**Films that contain oxygen: minimum direct gap and electron affinity**

This table holds calculated minimum direct gap and electron affinity for 15 films that contain oxygen. The method was PBE, and the program was GPAW. Before these calculations, the geometries were relaxed with PBEsol.

| crystal | crystal structure | film | minimum direct gap (eV) | electron affinity (eV) |
|---|---|---|---|---|
| Y2HfSiO7(010) | Cm | 9.2 Å | 4.027 | 1.7 |
| MgBeO2(11-20) | P3m1 | 7.5 Å | 3.458 | 1.9 |
| HfO2(001) | rutile | 6.4 Å | 4.282 | 2.3 |
| ZrSiO4(100) | I-4m2 | 5.6 Å | 3.306 | 2.6 |
| AlHO2(001) | Pa-3 | 7.1 Å | 4.094 | 2.8 |
| Al2O3(11-20) | R-3 | 9.6 Å | 3.769 | 3.5 |
| MgHfTiO5(001) | C2/m | 10.1 Å | 1.967 | 4.0 |
| Si5S2O8(001) | – | 9 Å, S at the surface | 2.972 | 4.1 |
| AlGa2InO6(100) | – | 12 Å, In at the surface | 2.436 | 4.1 |
| Ga2O3(0001) | R-3c | 13.4 Å | 2.806 | 4.2 |
| GaNO4(100) | I-4 | 6.8 Å | 2.526 | 4.3 |
| AlInCO(11-20) | P3m1 | 3.4 Å | 1.119 | 4.5 |
| Hf3Se2O4(100) | – | 8 Å, Se at the surface | 0.857 | 4.8 |
| TiO2(100) | Pbcn | 9.1 Å | 2.482 | 5.3 |
| SiGeO4(100) | P-42_1m | 6.5 Å | 2.961 | 5.3 |

In most cases, where the minimum direct gap is larger, the electron affinity is smaller. The trend fails for SiGeO4(100) against MgHfTiO5(001). Minimum direct gap: 2.961 eV and 1.967 eV. Electron affinity: 5.3 eV and 4.0 eV. The electron affinity of SiGeO4(100) is larger despite the larger minimum direct gap.